The table lists the volume per atom, lattice parameter c and density of 8 crystals of space group Pmm2 that contain sulfur, calculated with optB88-vdW in CP2K.

| crystal | volume per atom (Å³) | c (Å) | density (g/cm³) |
|---|---|---|---|
| TaVS5 | 24.47 | 8.54 | 3.802 |
| Ta3VS10 | 22.04 | 7.56 | 4.920 |
| TiTa2MoS8 | 19.22 | 5.74 | 5.487 |
| NbW3S8 | 18.75 | 5.61 | 6.648 |
| TaW2MoS8 | 18.73 | 5.61 | 6.656 |
| TiWMo2S8 | 18.42 | 5.61 | 5.109 |
| V2WMoS8 | 17.84 | 5.54 | 4.950 |
| ReMo3S8 | 18.16 | 5.54 | 5.567 |

The mean lattice parameter c was 5.61 Å for the 5 crystals that contain molybdenum, and 7.24 Å for the rest. Crystals with a larger volume per atom mostly had a larger lattice parameter c as well.